Ionisation energy and minimum direct gap, sheets that contain cadmium

Ionisation energy and minimum direct gap of 13 sheets that contain cadmium, from HSE06@PBE calculations in GPAW 26.7.0. Crystal structures relaxed with r2SCAN+D3(BJ) before these calculations.

| crystal | form | ionisation energy (eV) | minimum direct gap (eV) |
|---|---|---|---|
| MgCd2Cl6 | single layer | 8.9 | 5.60 |
| CdCl2 | turned 180°, Cl over Cl | 8.9 | 5.15 |
| CdMoTeO6 | single layer | 8.9 | 4.87 |
| Zn3CdCl8 | single layer | 8.7 | 5.78 |
| Cd3Br4Cl2 | single layer | 8.2 | 4.66 |
| CdBr2 | turned 180°, Br over Cd | 8.0 | 4.18 |
| CdGeBr6 | 2 layers | 7.7 | 2.54 |
| Cd2I3Cl | 2 layers | 6.9 | 2.96 |
| CdI2 | single layer | 6.9 | 3.56 |
| CdPbTe2 | single layer | 6.0 | 1.67 |
| CdH2O2 | 4 layers | 5.6 | 3.51 |
| MgCdH4O4 | single layer | 5.5 | 4.27 |
| ZnCdH4O4 | 2 layers | 5.4 | 3.97 |

Minimum direct gap ranges from 1.67 eV for CdPbTe2 to 5.78 eV for Zn3CdCl8. Crystals with a larger minimum direct gap mostly have a higher ionisation energy. For MgCdH4O4 the minimum direct gap is larger than for CdGeBr6 (4.27 eV, 2.54 eV), but the ionisation energy is lower (5.5 eV, 7.7 eV).